**Calculated elastic constant C33 and minimum direct gap of crystals of three elements**

Calculations with rVV10 in the unnamed code were carried out for 9 crystals of three elements, and the resulting elastic constant C33 and minimum direct gap are collected below.

\begin{tabular}{lrrr}
\hline
crystal & structure & C33 (GPa) & minimum direct gap (eV) \\
\hline
Sn3I5Br & P3m1 & 24.20 & 1.508 \\
WMoS4 & P-3m1 & 57.03 & 1.378 \\
BaSnO2 & P4mm & 43.88 & 1.355 \\
Ag2WSe4 & I-42m & 26.51 & 1.284 \\
PtSO & P3m1 & 67.70 & 1.145 \\
W3MoSe8 & P-6m2 & 55.89 & 1.142 \\
PTeI & P3m1 & 36.93 & 0.769 \\
InSbSe3 & R3m & 42.10 & 0.575 \\
As2Te2Se & R-3m & 41.10 & 0.246 \\
\hline
\end{tabular}

The minimum direct gap is largest for Sn3I5Br, with 1.508 eV, and smallest for As2Te2Se, with 0.246 eV. The minimum direct gap and the elastic constant C33 do not appear to be related in any clear way here. Among the 4 crystals that contain selenium, the minimum direct gap averages 0.812 eV, against 1.231 eV among the others.